We calculate the density, shear modulus, elastic constant C12 and maximum atomic spin moment of 8 crystals of three elements with HSE06, using the unnamed code, and collect the values in the table below.

| crystal | density (g/cm³) | shear modulus (GPa) | C12 (GPa) | max. spin moment of an atom (μB) |
|---|---|---|---|---|
| TiAlAg2 (P4/mmm) | 7.176 | 42.27 | 59.63 | 1.13 |
| MgMnF6 (Fm-3m) | 2.969 | 42.81 | 27.98 | 2.62 |
| MnZnF6 (Fm-3m) | 3.494 | 35.72 | 44.19 | 2.64 |
| SrMnF6 (Fm-3m) | 2.849 | 20.14 | 11.64 | 2.65 |
| BaMnF6 (Fm-3m) | 3.013 | 15.59 | 11.45 | 2.66 |
| CoPtCl6 (R-3) | 4.524 | 22.03 | 15.78 | 2.72 |
| FeCo2Ge (Heusler) | 8.749 | 105.55 | 149.28 | 3.31 |
| FeCo2Pb (Heusler) | 10.971 | 53.67 | 77.22 | 3.36 |

Where the shear modulus is higher, the elastic constant C12 is mostly higher too. The tendency does not hold for MgMnF6 and TiAlAg2. With 42.81 GPa against 42.27 GPa, MgMnF6 has the higher shear modulus, yet its elastic constant C12 is lower: 27.98 GPa against 59.63 GPa.